**Crystals of space group I-4 that contain oxygen: minimum direct gap, lattice parameter a and density**

Calculations with r2SCAN+rVV10 in the unnamed code provide the minimum direct gap, lattice parameter a and density of the 6 crystals of space group I-4 that contain oxygen gathered in the table below.

```
crystal,minimum direct gap (eV),a (Å),density (g/cm³)
Sc2TaBiO8,2.158,5.0480,7.5
Zr2GeSnO8,4.370,4.9814,6.4
Sc2TaNbO8,4.181,4.9826,6.3
Sc2TaVO8,2.861,4.9238,5.9
Zr2TiGeO8,3.951,4.9114,5.7
Zr2SiGeO8,4.871,4.7998,5.6
```

Among these crystals the lattice parameter a is largest for Sc2TaBiO8, at 5.0480 Å, and smallest for Zr2SiGeO8, at 4.7998 Å. The density and the lattice parameter a tend to go together: where the density is higher, the lattice parameter a is mostly larger as well. The tendency does not hold everywhere. Compared with Sc2TaNbO8, Zr2GeSnO8 has the higher density (6.4 g/cm³ against 6.3 g/cm³) but a lattice parameter a that is smaller, 4.9814 Å against 4.9826 Å. Among the 3 crystals that contain germanium, the lattice parameter a is 4.8975 Å on average, while the remaining crystals give a mean of 4.9848 Å.